For 6 crystals of space group R-3, we calculated the band gap, degree of spin polarisation near the Fermi level and mean nearest-neighbour distance with PBEsol, using VASP, and the results are collected in the table below. The mean atomic mass is included for reference and is obtained from the formula alone, not from the calculations.

| crystal | mean atomic mass (u) | band gap (eV) | degree of spin polarisation (%) | mean nearest-neighbour distance (Å) |
|---|---|---|---|---|
| NbMnB2O6 | 26.55 | 0.00 | 99.98 | 1.530 |
| MnMoB2O6 | 26.85 | 0.00 | 99.99 | 1.523 |
| MnCoO3 | 32.37 | 0.00 | 50.21 | 1.872 |
| CuSnF6 | 37.03 | 0.00 | 100.00 | 1.993 |
| Ti3VS6 | 38.69 | 0.00 | 16.28 | 2.386 |
| AlIn2RuO6 | 45.37 | 0.00 | 95.04 | 1.962 |

In general, the mean atomic mass is higher where the mean nearest-neighbour distance is larger, although the trend is not strict. Compare NbMnB2O6 with MnMoB2O6. The mean nearest-neighbour distance is larger for NbMnB2O6 (1.530 Å against 1.523 Å), but the mean atomic mass of NbMnB2O6 is lower (26.55 u against 26.85 u).